## Table of elastic constant C33, elastic constant C11, formation energy and elastic constant C44: crystals that contain aluminium

The table below gives the elastic constant C33, elastic constant C11, formation energy and elastic constant C44 of 9 crystals that contain aluminium. All values were calculated with PET-OMat-S in UPET 0.3.1.

```
crystal      structure  C33 (GPa)  C11 (GPa)  formation energy (eV/atom)  C44 (GPa)
Al6NiCu          P-6m2     159.29        111                     -0.1316         17
InAlSb2            R3m      81.54         77                     -0.1113         19
Al2GaIn2Sb5        R3m      83.25         75                     -0.1133         20
Al2TlP3          I-4m2      97.67        126                     -0.3275         50
AlFe6Si           R-3m     357.30        313                     -0.2520         63
Al4PN3             R3m     330.77        242                     -1.0097         69
Al3Cu2Ru        P4/mmm     196.62        212                     -0.4179         95
YAlN2           P4/mmm     341.30        367                     -1.0779        145
TiAlN2          P4/mmm     357.45        480                     -1.3617        145
```

If one sorts the crystals by elastic constant C44, the formation energy mostly moves the other way: a higher elastic constant C44 tends to come with a lower formation energy. One exception is InAlSb2. Its elastic constant C44 is higher than that of Al6NiCu (19 GPa against 17 GPa), and still its formation energy, at -0.1113 eV/atom, is higher than that of Al6NiCu, at -0.1316 eV/atom. If we separate the 3 crystals that contain nitrogen from the rest, their mean formation energy is -1.1498 eV/atom, against -0.2256 eV/atom for the rest. The formation energy ranges from -1.3617 eV/atom for TiAlN2 to -0.1113 eV/atom for InAlSb2.